I ran EAM calculations in LAMMPS for 12 crystals of space group I-4m2 and collected their shear modulus and lattice parameter a in the table below.

```
crystal  shear modulus (GPa)   a (Å)
CoCuPt2                   59  3.7323
AlCuPt2                   60  3.8392
CoNiCu2                   68  3.5775
CoNiPt2                   60  3.7107
AlCuAu2                   36  3.9674
CoNi2Cu                   75  3.5490
AlCu2Pt                   36  3.7963
FeCoPd2                   54  3.7529
FeCoPt2                   58  3.7484
Cu2AgPt                   42  3.7764
Ni2AuPd                   36  3.7657
FeCo2Ni                   57  3.5609
```

- The lattice parameter a ranges from 3.5490 Å for CoNi2Cu to 3.9674 Å for AlCuAu2.
- Sorting by shear modulus roughly reverses the order by lattice parameter a, since higher shear moduli tend to come with smaller lattice parameters a.
- An exception is AlCuPt2: its shear modulus is higher than that of FeCoPd2 (60 GPa against 54 GPa), yet its lattice parameter a is larger (3.8392 Å against 3.7529 Å).
- Among the entries, 3 crystals contain aluminium. Their mean lattice parameter a is 3.8676 Å, while the others average 3.6860 Å.